The table below lists 12 crystals of two elements with their mean nearest-neighbour distance and density of states near the Fermi level. All values were calculated with PBEsol in VASP.

| crystal | structure | mean nearest-neighbour distance (Å) | DOS within 0.2 eV of the Fermi level (states/eV per atom) |
|---|---|---|---|
| Ba3Ca | Cu3Au type | 4.2454 | 1.9 |
| TiNi | P4/nmm | 2.4730 | 1.2 |
| Cu2Rh | P-3m1 | 2.5353 | 0.8 |
| VPt | P4/mmm | 2.6693 | 0.7 |
| V2W3 | C2/m | 2.6041 | 0.6 |
| Si2Ge | P6_3/mmc | 2.6224 | 0.4 |
| Cu2Pt | antifluorite | 2.4733 | 0.4 |
| Al5Ni2 | C2/m | 2.4725 | 0.4 |
| AuCl | rock salt | 2.7186 | 0.3 |
| AlCu | P2/m | 2.5399 | 0.3 |
| Al3Ir | C2/m | 2.6059 | 0.3 |
| LiAu | NiAs type | 2.6410 | 0.2 |

Knowing the density of states near the Fermi level of one of these crystals tells you little about its mean nearest-neighbour distance. Among these crystals, Ba3Ca has the largest mean nearest-neighbour distance (4.2454 Å) and Al5Ni2 the smallest (2.4725 Å).